The table lists the density of states near the Fermi level and formation energy of 11 crystals that contain silver, calculated with r2SCAN in VASP 6.6.1. These results say nothing about whether each crystal can be made, and some are known only on paper.

| crystal | structure | DOS within 0.2 eV of the Fermi level (states/eV per atom) | formation energy (eV/atom) |
|---|---|---|---|
| Ag2Br3 | R-3c | 1.06 | -0.48 |
| Cs2NaAgF6 | Fm-3m | 0.95 | -2.33 |
| Ag3Pd3Sn2 | P-6m2 | 0.41 | -0.21 |
| Ag2P | P6/mmm | 0.36 | 0.46 |
| Al5Ag3 | P4/mmm | 0.33 | 0.05 |
| LiGa2Ag | Heusler | 0.28 | -0.13 |
| AlCu3Ag3Sn | Pm | 0.28 | 0.03 |
| AgAu | WC type | 0.27 | -0.05 |
| Ga4Ag3 | I4/mmm | 0.27 | 0.07 |
| Ag3Au3Sn2 | P-6m2 | 0.26 | -0.01 |
| KTa2AgS6 | Cmmm | 0.19 | -0.86 |

Within this set, formation energy and density of states near the Fermi level appear unrelated. In this set, the density of states near the Fermi level is highest for Ag2Br3 (1.06 states/eV per atom) and lowest for KTa2AgS6 (0.19 states/eV per atom).